## Computed volume per atom, transverse speed of sound, Poisson's ratio and maximum zone-centre phonon frequency without LO shift across crystals that contain cobalt

The table below lists the volume per atom, transverse speed of sound, Poisson's ratio and maximum zone-centre phonon frequency without LO shift of 9 crystals that contain cobalt, all calculated with MACE-MPA-0 in MACE 0.3.16.

```
crystal      structure  volume per atom (Å³)  transverse speed of sound (km/s)  Poisson's ratio  max. phonon at Γ, no LO shift (cm⁻¹)
Co3PtTe4          P2/m                19.093                             1.856             0.35                                198.66
FeCo6Pt7        P4/mmm                13.607                             2.648             0.30                                238.17
Co7W              Pmm2                11.389                             2.890             0.32                                241.81
FeCoNi2           Pmmm                11.211                             3.432             0.29                                257.55
Sc2AlCo         P4/mmm                17.181                             3.368             0.27                                258.85
CoNi4             C2/m                10.946                             3.403             0.29                                261.55
Al2CoNi           P2/m                12.295                             3.178             0.32                                348.38
CoNi5Ir2Si8         Pm                12.678                             3.036             0.31                                396.54
FeCoNi2B2         Fmm2                 8.794                             3.810             0.29                                510.50
```

If you sort by transverse speed of sound, FeCoNi2B2 comes out on top with 3.810 km/s, while Co3PtTe4 sits at the bottom with 1.856 km/s. There is a general trend in the table for the volume per atom to be smaller where the transverse speed of sound is higher. One exception is Sc2AlCo. Its transverse speed of sound is higher than that of Co7W (3.368 km/s against 2.890 km/s), yet its volume per atom is larger (17.181 Å³ against 11.389 Å³). FeCoNi2 and Sc2AlCo have nearly the same transverse speed of sound (3.432 km/s and 3.368 km/s), but their volumes per atom clearly differ: 11.211 Å³ against 17.181 Å³. Of the crystals in the table, 5 contain nickel. Their mean transverse speed of sound is 3.372 km/s, while the rest average 2.691 km/s.